The table holds 9 films with (100) faces. It lists their density of states near the Fermi level, maximum atomic spin moment and mean nearest-neighbour distance. Quantum ESPRESSO was used to compute these with PBEsol.

```
crystal        crystal structure   film  DOS within 0.2 eV of the Fermi level (states/eV per atom)  max. spin moment of an atom (μB)  mean nearest-neighbour distance (Å)
TaCrO4(100)                 Cmmm  6.5 Å                                                        0.5                             2.014                                 1.88
NbVO4(100)               P-42_1m  7.0 Å                                                        0.5                             0.999                                 1.88
FeCo2WP2(100)             Pmn2_1  5.4 Å                                                        0.9                             1.440                                 2.22
MnCoSi(100)                 Pnma  5.6 Å                                                        0.6                             3.212                                 2.27
Fe2Co5(100)                 C2/m  4.1 Å                                                        0.9                             2.773                                 2.32
FeNi3(100)                I4/mmm  3.5 Å                                                        1.2                             2.958                                 2.37
CoRu3(100)                  Imm2  4.0 Å                                                        1.4                             1.668                                 2.41
Co2PtIr(100)               I-4m2  7.3 Å                                                        1.5                             1.895                                 2.50
CaMnSn(100)               P4/nmm  8.9 Å                                                        0.9                             3.287                                 2.77
```

The mean nearest-neighbour distance mostly grows with the density of states near the Fermi level. A few crystals may break this pattern. Compare FeNi3(100) with CaMnSn(100). The density of states near the Fermi level is higher for FeNi3(100), at 1.2 states/eV per atom against 0.9 states/eV per atom. The mean nearest-neighbour distance of FeNi3(100), 2.37 Å, is nevertheless smaller than that of CaMnSn(100), 2.77 Å.